Here we look at 10 films with (10-10) faces. Their mean nearest-neighbour distance and surface energy were calculated with SevenNet-0, using SevenNet, and are collected in the table.

```
crystal         crystal structure    film  mean nearest-neighbour distance (Å)  surface energy (J/m²)
GaN(10-10)               wurtzite   8.4 Å                                1.891                   1.46
TiC(10-10)               P6_3/mmc  12.4 Å                                2.080                   2.06
HfN(10-10)              NiAs type   8.1 Å                                2.232                   1.95
AlCo(10-10)                  R-3m   4.7 Å                                2.420                   1.73
Co2Rh(10-10)            CdI2 type   6.8 Å                                2.436                   2.27
FeGe(10-10)                P6/mmm  14.3 Å                                2.441                   1.35
CoSn(10-10)                P6/mmm   6.0 Å                                2.538                   1.37
Hf2S(10-10)              P6_3/mmc  11.7 Å                                2.602                   1.51
LiPt2Sn(10-10)           P6_3/mmc   3.9 Å                                2.611                   1.16
PdTe2(10-10)            CdI2 type   7.1 Å                                2.671                   0.13
```

The highest surface energy in the table is that of Co2Rh(10-10), at 2.27 J/m². At the other end stands PdTe2(10-10), with 0.13 J/m². If we order the crystals by surface energy, the mean nearest-neighbour distance mostly falls along the list. A case that runs against it is Co2Rh(10-10), whose surface energy of 2.27 J/m² exceeds the 1.46 J/m² of GaN(10-10), while its mean nearest-neighbour distance of 2.436 Å is larger than the value for GaN(10-10), 1.891 Å.